Calculations with BLYP+D3(BJ) in SIESTA 5.4.2 provided the band gap, volume per atom and density of the 11 crystals that contain silicon listed here. The column with the mean atomic mass follows from the formula alone.

\begin{tabular}{lrrrrr}
\hline
crystal & structure & band gap (eV) & volume per atom (Å³) & mean atomic mass (u) & density (g/cm³) \\
\hline
Ba2Si & antifluorite & 0.4 & 41.80 & 100.92 & 4.0 \\
Sr2Si & antifluorite & 0.9 & 35.51 & 67.78 & 3.2 \\
Sr6SiGeO2 & Imm2 & 0.2 & 25.15 & 65.84 & 4.3 \\
Mg2Si & antifluorite & 0.5 & 20.31 & 25.56 & 2.1 \\
SiO2 & C2 & 6.1 & 16.94 & 20.03 & 2.0 \\
SiO2 & P6\_222 & 5.6 & 13.90 & 20.03 & 2.4 \\
CdSiO3 & R-3c & 2.5 & 9.51 & 37.70 & 6.6 \\
Mg2SiGeO6 & R3 & 4.2 & 9.49 & 24.53 & 4.3 \\
SiO2 & I4\_1/amd & 5.9 & 8.80 & 20.03 & 3.8 \\
CuSiO3 & R3c & 0.0 & 8.64 & 27.93 & 5.4 \\
ZnSiO3 & R3c & 3.8 & 8.61 & 28.29 & 5.5 \\
\hline
\end{tabular}

As a tendency, the band gap is smaller for the crystals with a higher mean atomic mass. Sr2Si does not follow this tendency: its mean atomic mass is higher than that of CuSiO3 (67.78 u compared with 27.93 u), yet its band gap is larger (0.9 eV compared with 0.0 eV). Of the crystals listed, SiO2 (C2) has the largest band gap (6.1 eV) and CuSiO3 the smallest (0.0 eV). A similar mean atomic mass does not imply a similar band gap: CuSiO3 and ZnSiO3 have 27.93 u and 28.29 u in the first, but 0.0 eV and 3.8 eV in the second. The 8 crystals that contain oxygen have a mean band gap of 3.5 eV. For the others, the mean is 0.6 eV.